What follows are calculated change in volume per atom and distance to the site's neighbours for 17 point defects in crystals that contain iron. I did the calculations in LAMMPS 22 Jul 2025 at the MEAM level.

| crystal | crystal structure | defect | change in volume (%) | mean distance to neighbours (Å) |
|---|---|---|---|---|
| Fe3Ni2 | P4/mmm | 25% Co | -0.23 | 2.549 |
| FeNi6 | R-3m | 16.7% Mn | 1.77 | 2.544 |
| MnFe3Ni4 | I4/mmm | 8.33% Cr | -0.10 | 2.531 |
| Fe2CoNi2 | Cm | 7.14% Mn | 0.05 | 2.531 |
| Fe2Ni | I4/mmm | 25% Cr, −2% biaxial strain in the (001) plane | 0.37 | 2.530 |
| Fe2Co3Ni3 | Pmmm | 16.7% Mn | 0.57 | 2.527 |
| MnFeNi2 | P4/mmm | 25% Co | -0.67 | 2.520 |
| MnFeNi6 | Fm-3m | Co-doped, cell of 32 atoms | 0.00 | 2.516 |
| MnFe3Ni12 | P4/mmm | 4.17% Co | -0.03 | 2.516 |
| MnFe2Ni9 | P4/mmm | 11.1% Co | 0.02 | 2.515 |
| Fe2Ni3 | R-3m | 8.33% Mn | 0.63 | 2.512 |
| FeNi | P4/mmm | Co-doped, cell of 32 atoms | -0.22 | 2.511 |
| Fe | bcc | 12.5% Pd | 3.16 | 2.506 |
| FeNi3 | Cu3Au type | Mn-doped, cell of 32 atoms | 0.15 | 2.505 |
| Fe9Co7 | Pm-3m | 5.56% Mn | 0.09 | 2.483 |
| Fe5Co3 | Im-3m | Mn-doped, cell of 32 atoms | 0.07 | 2.482 |
| MnFe2Co | P2/m | 12.5% Ni | -0.20 | 2.451 |

Of all the crystals here, Fe with 12.5% Pd has the largest change in volume per atom, 3.16 %, and MnFeNi2 with 25% Co the smallest change in volume per atom, -0.67 %. Distance to the site's neighbours and change in volume per atom don't seem to be connected here in any obvious way. Fe with 12.5% Pd and Mn-doped FeNi3 have nearly the same distance to the site's neighbours (2.506 Å and 2.505 Å), but their changes in volume per atom differ clearly: 3.16 % and 0.15 %.